Gap between filled and empty levels, change in volume per atom and maximum atomic spin moment of point defects in crystals that contain sulfur: calculated values

I calculated the gap between filled and empty levels, change in volume per atom and maximum atomic spin moment of 9 point defects in crystals that contain sulfur with HSE06, using the unnamed plane-wave code, and the values are collected below.

| crystal | crystal structure | defect | gap between filled and empty levels (eV) | change in volume (%) | max. spin moment of an atom (μB) |
|---|---|---|---|---|---|
| Mg2ZnSe2S | Cmc2_1 | Cu-doped, cell of 48 atoms | 1.1 | -0.17 | 0.52 |
| Mg2AlAgS4 | I-42m | Fe-doped, cell of 64 atoms | 3.3 | -0.30 | 3.58 |
| Cu2ZnSnS4 | I-4 | Ru-doped, cell of 40 atoms | 0.9 | -0.26 | 1.29 |
| In2S3 | R-3c | Sb-doped, cell of 40 atoms | 0.7 | 2.04 | 0.33 |
| Mg2CdSeS2 | Cmc2_1 | Au-doped, cell of 36 atoms | 0.9 | 0.06 | 0.27 |
| Cu2SiS3 | Cc | 12.5% V | 0.9 | 0.49 | 1.22 |
| SiS2 | I-42d | Sb-doped, cell of 24 atoms | 0.6 | 5.37 | 0.13 |
| ZnS | zinc blende | 6.25% Rh | 2.1 | 0.41 | 1.87 |
| Bi2S3O12 | C2/c | P-doped, cell of 34 atoms | 2.7 | 1.40 | 0.43 |

In general, where the maximum atomic spin moment is larger, the gap between filled and empty levels tends to be larger too. Ru-doped Cu2ZnSnS4 and P-doped Bi2S3O12 go against this. Ru-doped Cu2ZnSnS4 has the larger maximum atomic spin moment of the two (1.29 μB against 0.43 μB), but its gap between filled and empty levels of 0.9 eV is smaller than the 2.7 eV of P-doped Bi2S3O12. The largest gap between filled and empty levels I found is that of Fe-doped Mg2AlAgS4 (3.3 eV). The smallest gap between filled and empty levels is that of Sb-doped SiS2 (0.6 eV).